### Crystals that contain oxygen: calculated net spin moment per atom and degree of spin polarisation near the Fermi level

This table gives net spin moment per atom and degree of spin polarisation near the Fermi level for 6 crystals that contain oxygen. The values are not measured. They were calculated with PBE, using CP2K 2026.2. The structures used here are not relaxed with the same method. They were relaxed earlier with rev-vdW-DF2.

```
crystal,structure,net moment per atom (μB),degree of spin polarisation (%)
CuSn3O4,P4/mmm,0.095,35.9
Cr2GePbO6,P4mm,0.400,100.0
Cr2TeI2O,Pmm2,1.018,87.7
Cr2TeBr2O,Pmm2,1.083,90.2
Cr2TeCl2O,Pmm2,1.091,91.7
Mn3GeO4,Cm,1.707,3.3
```

Mn3GeO4 has the largest net spin moment per atom, 1.707 μB. CuSn3O4 has the smallest, 0.095 μB. Knowing the net spin moment per atom of a crystal in this table does not tell us much about its degree of spin polarisation near the Fermi level. Consider the series Cr2TeCl2O 1.091 μB, Cr2TeBr2O 1.083 μB, Cr2TeI2O 1.018 μB. One element is replaced by the next one down the same group, and each time the net spin moment per atom decreases.